### Maximum shift of a host atom and defect formation energy in a set of arsenic interstitials

This table holds calculated maximum shift of a host atom and defect formation energy for 12 arsenic interstitials. The method was MACE-MPA-0, run in MACE 0.3.16.

```
crystal   crystal structure                             defect  max. shift of a host atom (Å)  defect formation energy (eV)
Ca2AsH               P4/mmm  As interstitial, cell of 33 atoms                          0.942                           1.0
Ga2SbAs                P3m1  As interstitial, cell of 37 atoms                          1.298                           1.6
AlIn3As4                R3m  As interstitial, cell of 33 atoms                          1.278                           1.8
Sb2AsS2                C2/m  As interstitial, cell of 31 atoms                          0.579                           1.8
GaAs                   R-3m  As interstitial, cell of 29 atoms                          1.321                           1.9
Al2SbAs                P3m1  As interstitial, cell of 49 atoms                          2.081                           2.1
Ga6SbAs5                 Cm  As interstitial, cell of 25 atoms                          1.178                           2.1
ZrCuSiAs             P4/nmm  As interstitial, cell of 33 atoms                          2.071                           2.4
CdCoAs               P4/nmm  As interstitial, cell of 25 atoms                          1.189                           2.4
InAs            zinc blende  As interstitial, cell of 33 atoms                          1.303                           2.5
AlGa4As5                 Cm  As interstitial, cell of 31 atoms                          1.240                           2.8
AlAs            zinc blende  As interstitial, cell of 55 atoms                          1.247                           2.9
```

Sorting by defect formation energy does not sort by maximum shift of a host atom. In this set they seem unrelated. The As interstitial in Al2SbAs has the largest maximum shift of a host atom in the table, at 2.081 Å. The As interstitial in Sb2AsS2 has the smallest maximum shift of a host atom, at 0.579 Å. These are neutral defects. The pure elements serve as the source and sink of atoms for their energies.